## Computed net spin moment per atom and density of states near the Fermi level of films with (110) faces that contain nickel

Listed are 9 films with (110) faces that contain nickel with their net spin moment per atom and density of states near the Fermi level, as calculated in FLEUR with LDA. Relaxation of the structures had been done with PBE, ahead of the calculations listed here.

```
crystal	crystal structure	film	net moment per atom (μB)	DOS within 0.2 eV of the Fermi level (states/eV per atom)
Al2CoNi(110)	P4/mmm	6.1 Å	0.0	0.651
Ni3CuPt2(110)	–	12 Å, Cu at the surface	0.4	1.657
Ni2PdPt(110)	Pmmm	8.7 Å	0.5	1.820
NiPt(110)	–	12 Å, Pt at the surface	0.5	1.732
MnAl2Ni(110)	P4/mmm	7.9 Å	0.6	0.591
Ni(110)	fcc	9.9 Å	0.6	1.912
FeNi(110)	P4/mmm	5.3 Å	1.7	1.118
MnFeNi2(110)	P4/mmm	7.4 Å	1.9	1.051
Fe2CoNi(110)	P4/mmm	8.2 Å	2.0	0.939
```

The net spin moment per atom and the density of states near the Fermi level did not follow each other in any clear way here. The largest net spin moment per atom was found for Fe2CoNi(110), at 2.0 μB. The smallest net spin moment per atom was that of Al2CoNi(110), at 0.0 μB.